# Films that contain indium: band gap, electron affinity and ionisation energy

The band gap, electron affinity and ionisation energy shown here were calculated for 11 films that contain indium with VASP at the HSEsol level. Before these calculations, the structures were relaxed with r2SCAN.

```
crystal           crystal structure    film  band gap (eV)  electron affinity (eV)  ionisation energy (eV)
Ga2In2SbAs3(010)                 Cm   6.3 Å          0.775                   4.554                     5.3
InN(10-10)                 wurtzite   6.2 Å          1.337                   4.481                     5.8
Al4InSb4P(100)                  I-4   9.6 Å          0.880                   4.367                     5.2
InAs(11-20)                wurtzite  10.7 Å          1.385                   4.081                     5.5
GaIn2AsP2(010)                   Cc  18.5 Å          1.619                   3.945                     5.6
InCdSbS(11-20)                  R3m  11.0 Å          1.406                   3.903                     5.3
In3SbAsP(100)                  Imm2   8.9 Å          1.248                   3.898                     5.1
InAgSe2(110)                  I-42d   4.3 Å          2.780                   3.801                     6.6
AlInAs2(11-20)                 P3m1   8.3 Å          2.112                   3.630                     5.7
ScInO3(0001)                    R-3   9.6 Å          4.425                   2.970                     7.4
YSc2InN4(100)                I4/mmm   7.0 Å          1.934                   2.254                     4.2
```

The electron affinity ranges from 2.254 eV for YSc2InN4(100) to 4.554 eV for Ga2In2SbAs3(010). Most crystals with a larger electron affinity have a smaller band gap, with some exceptions.

The trend does not always hold. InAs(11-20) has a larger electron affinity than In3SbAsP(100) (4.081 eV against 3.898 eV), yet its band gap is larger: 1.385 eV compared with 1.248 eV. The tendency likewise fails for InAgSe2(110) and YSc2InN4(100). With 3.801 eV against 2.254 eV, InAgSe2(110) has the larger electron affinity, while its band gap (2.780 eV) is larger than that of YSc2InN4(100) (1.934 eV). The 4 crystals that contain antimony have a mean electron affinity of 4.181 eV, the others one of 3.595 eV.